Calculated volume per atom and minimum direct gap for crystals of three elements

Below, the volume per atom and minimum direct gap are listed for 11 crystals of three elements. These values were obtained from calculations with LDA in the unnamed plane-wave code.

| crystal | structure | volume per atom (Å³) | minimum direct gap (eV) |
|---|---|---|---|
| Sn2Se3S | P3m1 | 23.815 | 0.82 |
| MgCdS2 | P3m1 | 22.866 | 1.87 |
| AlGa2As3 | P3m1 | 22.083 | 0.78 |
| Ga3AsP2 | P3m1 | 20.358 | 1.27 |
| PbZrO3 | P4mm | 14.038 | 2.58 |
| FeRuS4 | P2/m | 13.770 | 1.04 |
| ZrHfO4 | Cmmm | 12.310 | 3.67 |
| CaMoO4 | I4_1/a | 12.154 | 3.35 |
| LiScO2 | P6_3/mmc | 11.942 | 3.87 |
| ScTaO4 | Pc | 10.410 | 3.10 |
| Al3InN4 | Pm-3m | 9.376 | 3.37 |

Where the volume per atom is larger, the minimum direct gap is mostly smaller. Against this tendency, ZrHfO4 has a larger volume per atom than ScTaO4 (12.310 Å³ against 10.410 Å³) and still a larger minimum direct gap (3.67 eV against 3.10 eV).

A mean minimum direct gap of 3.31 eV is found for the 5 crystals that contain oxygen, compared with 1.53 eV for the rest. PbZrO3 and FeRuS4 have nearly the same volume per atom (14.038 Å³ and 13.770 Å³), but clearly different minimum direct gaps: 2.58 eV and 1.04 eV. The minimum direct gap ranges from 0.78 eV for AlGa2As3 to 3.87 eV for LiScO2.